The table lists the effective electron mass, heat capacity at 300 K and band gap of 10 crystals of space group C2/m, calculated with PBEsol in VASP 6.6.1.

```
crystal     electron mass (mₑ)  isobaric heat capacity at 300 K (J/(K·mol of atoms))  band gap (eV)
SrCaCd4P4                  0.1                                                 23.87          0.806
GaIn2Cu3O6                 0.5                                                 20.03          0.460
Ga2InCu3O6                 0.5                                                 19.81          0.660
In2Cu3RhO6                 0.6                                                 19.70          0.688
InCu3Rh2O6                 0.7                                                 19.21          0.740
Al2InCu3O6                 0.6                                                 18.80          1.323
TiO2                       2.0                                                 18.60          2.764
AlCu3Rh2O6                 0.8                                                 18.50          0.932
Y2Si2O7                    0.5                                                 17.31          4.824
Ca2MgC3N6                  0.6                                                 17.00          3.574
```

Crystals with a higher heat capacity at 300 K mostly have a smaller band gap. SrCaCd4P4 breaks this tendency: its heat capacity at 300 K is higher than that of Ga2InCu3O6 (23.87 J/(K·mol of atoms) against 19.81 J/(K·mol of atoms)), yet its band gap is larger (0.806 eV against 0.660 eV). The heat capacity at 300 K of TiO2, 18.60 J/(K·mol of atoms), is close to that of AlCu3Rh2O6, 18.50 J/(K·mol of atoms). The band gap is not: 2.764 eV for TiO2, 0.932 eV for AlCu3Rh2O6.